The following 7 crystals of space group I-4 that contain selenium were calculated with PBE in CP2K 2026.2, and the table gives their band gap and lattice parameter a. The column of mean atomic mass is included for reference and is determined by composition alone. Not all of these crystals are known to be obtainable, and calculations of this kind cannot settle this. Some exist only on paper.

| crystal | mean atomic mass (u) | band gap (eV) | a (Å) |
|---|---|---|---|
| GeSnSe4 | 85 | 1.423 | 6.1833 |
| ZnHgSiSe4 | 87 | 1.246 | 6.0060 |
| GaInCdSe4 | 88 | 1.071 | 5.8685 |
| MgZnCd2Se4 | 79 | 1.017 | 6.0589 |
| ZnIn2Se4 | 87 | 0.933 | 5.8206 |
| GaAuGeSe4 | 94 | 0.498 | 5.7733 |
| GaInCu2Se4 | 78 | 0.000 | 5.7979 |

Of the crystals listed, GeSnSe4 has the largest lattice parameter a, at 6.1833 Å, and GaAuGeSe4 the smallest, at 5.7733 Å. A larger lattice parameter a mostly goes with a larger band gap in this set. The tendency does not hold for MgZnCd2Se4 compared with ZnHgSiSe4. With a larger lattice parameter a (6.0589 Å, against 6.0060 Å for ZnHgSiSe4), MgZnCd2Se4 has a smaller band gap, 1.017 eV against 1.246 eV. For the 3 crystals in the table that contain gallium, the lattice parameter a averages 5.8132 Å. The remaining crystals average 6.0172 Å.